Crystals that contain hydrogen: computed density of states near the Fermi level, density and band gap

We calculated the density of states near the Fermi level, density and band gap of 18 crystals that contain hydrogen. The method was PBE, and the program was CP2K. The results are in the table. The mean atomic mass in the table followed directly from each formula. PBE usually gives volumes slightly larger than measured. Densities therefore come out slightly too low. Not all of these crystals are known to be makeable. Some exist only as calculations.

```
crystal   structure  DOS within 0.2 eV of the Fermi level (states/eV per atom)  mean atomic mass (u)  density (g/cm³)  band gap (eV)
ScHfH4         R-3m                                                      0.220                    38             7.25            0.0
MgInHC       P4/mmm                                                      0.123                    38             4.78            0.0
ScZrH4         R-3m                                                      0.257                    23             4.28            0.0
CdGeH3F3       Pmmm                                                      0.102                    31             3.33            0.0
Ti4H5         P-42m                                                      0.580                    22             4.00            0.0
TaCrH          Amm2                                                      0.622                    78            12.09            0.0
CuHgH2O2      P-4m2                                                      0.177                    50             7.06            0.0
ZrCoH3         Cmcm                                                      0.312                    31             6.35            0.0
CuAgH2O2      P-4m2                                                      0.159                    34             5.41            0.0
HfH2       fluorite                                                      0.407                    60            11.43            0.0
ScTiH4         R-3m                                                      0.345                    16             3.35            0.0
MgAlHC       P4/mmm                                                      0.125                    16             2.67            0.0
NbH2       fluorite                                                      0.333                    32             6.69            0.0
InCuH2O2      P-4m2                                                      0.102                    35             5.14            0.0
CdSiH3F3       Pmmm                                                      0.085                    25             2.83            0.0
InH2F        P4/mmm                                                      0.071                    34             3.56            0.0
MoH        P4_2/mmc                                                      0.566                    48             8.38            0.0
TaVH             Cm                                                      0.639                    78            11.30            0.0
```

The density was highest for TaCrH (12.09 g/cm³) and lowest for MgAlHC (2.67 g/cm³). A higher density generally went with a higher mean atomic mass. This was a tendency, not a strict rule. The tendency failed for NbH2 and MgInHC. NbH2 had a higher density (6.69 g/cm³ against 4.78 g/cm³). But its mean atomic mass of 32 u was lower than the 38 u of MgInHC. MgInHC had heavier atoms than NbH2 but a lower density. The reason was space. The volume per atom was 13.215 Å³ for MgInHC and 7.854 Å³ for NbH2. Dividing mass by this volume put MgInHC behind. The 3 crystals that contain fluorine had a mean density of 3.24 g/cm³. The others averaged 6.68 g/cm³. In ScTiH4 3.35 g/cm³, ScZrH4 4.28 g/cm³, ScHfH4 7.25 g/cm³, one element moved down its group. The density rose without a break.